Computed surface energy and mean nearest-neighbour distance for films with (100) faces that contain nitrogen

The surface energy and mean nearest-neighbour distance of 14 films with (100) faces that contain nitrogen were calculated with PET-OMat-S in UPET 0.3.1, and the results are collected in the following table.

```
crystal         crystal structure    film  surface energy (J/m²)  mean nearest-neighbour distance (Å)
Ti2N(100)                  rutile   9.9 Å                    2.5                                 2.06
Al2GaInN4(100)                I-4  11.4 Å                    2.4                                 1.89
HfNb3N4(100)                 Imm2   4.5 Å                    2.1                                 2.06
ZrTiN2(100)                  Pmmn   7.7 Å                    2.1                                 2.07
AlB2N3(100)                 I-4m2   6.8 Å                    2.0                                 1.59
YScInN3(100)                 Imm2  10.0 Å                    2.0                                 2.18
MgSiN2(100)                Pna2_1   7.9 Å                    1.8                                 1.77
Hf4N3(100)                 I4/mmm   4.5 Å                    1.6                                 2.23
MgGeN2(100)                Pna2_1   5.5 Å                    1.5                                 1.84
HfTi5N6(100)                 C2/m  19.4 Å                    1.4                                 2.10
ZrTi5N6(100)                 C2/m  19.5 Å                    1.4                                 2.10
Ti3NbN4(100)               I4/mmm   6.4 Å                    1.0                                 2.08
CaN2(100)                  I4/mmm   3.5 Å                    0.6                                 1.61
Cu2IN(100)                     C2   4.7 Å                    0.3                                 1.94
```

No clear relation between surface energy and mean nearest-neighbour distance is apparent in this table. Hf4N3(100) and AlB2N3(100) mark the two ends of the mean nearest-neighbour distance range, at 2.23 Å and 1.59 Å respectively.